### Summary of volume per atom and density for crystals of space group P4/mmm that contain fluorine

We calculated the volume per atom and density of 11 crystals of space group P4/mmm that contain fluorine with PBE, using VASP 6.6.1, and the results are given below. Unlike the other columns, the mean atomic mass was fixed by the formula alone.

\begin{tabular}{lrrr}
\hline
crystal & volume per atom (Å³) & density (g/cm³) & mean atomic mass (u) \\
\hline
Al2SiF2 & 16.20 & 2.5 & 24.0 \\
CaF2 & 14.17 & 3.0 & 26.0 \\
LaF5 & 18.71 & 3.5 & 39.0 \\
LaY4F & 30.12 & 4.7 & 85.6 \\
ZnBrF5 & 11.67 & 4.9 & 34.3 \\
TaAl2F & 18.71 & 5.6 & 63.5 \\
WCF2 & 16.27 & 6.0 & 58.5 \\
AlOsF4 & 12.98 & 6.3 & 48.9 \\
PtF2 & 15.52 & 8.3 & 77.7 \\
Pb4F & 29.19 & 9.6 & 169.6 \\
Lu3Hf2F & 22.98 & 10.8 & 150.1 \\
\hline
\end{tabular}

- On the whole, the mean atomic mass rose with the volume per atom, though not in every case.
- LaF5 and PtF2 went against this. LaF5 had the larger volume per atom, 18.71 Å³ against 15.52 Å³, but its mean atomic mass, 39.0 u, was lower than the 77.7 u of PtF2.
- Another pair that did not follow the tendency was Al2SiF2 and AlOsF4. Al2SiF2 had the larger volume per atom (16.20 Å³ versus 12.98 Å³), but its mean atomic mass was lower, at 24.0 u against 48.9 u.
- Of all entries, the volume per atom was largest for LaY4F (30.12 Å³) and smallest for ZnBrF5 (11.67 Å³).